**The net spin moment per atom and work function of films that contain iron**

For 8 films that contain iron we have calculated the net spin moment per atom and work function with PBEsol, using GPAW 26.7.0, and the results are collected in the following table.

```
crystal,crystal structure,film,net moment per atom (μB),work function (eV)
FeRu2Pb(110),Heusler,4.4 Å,0.610,4.468
InFe2Sb(100),P2_1,5.0 Å,1.138,4.312
FeCo2(11-20),P-3m1,4.9 Å,2.049,4.369
Fe3Co(010),Cmmm,7.9 Å,2.356,5.017
Fe2Co5(110),–,"9 Å, Fe at the surface",1.992,4.115
FeCo2Ni3(100),C2/m,6.0 Å,1.375,5.116
GaFe3(0001),P6_3/mmc,4.1 Å,1.807,4.935
Fe2Si(10-10),P-3m1,13.5 Å,0.886,4.704
```

If one sorts the table by net spin moment per atom, the work function shows no clear pattern along the list. The largest work function in the table belongs to FeCo2Ni3(100) (5.116 eV), the smallest to Fe2Co5(110) (4.115 eV).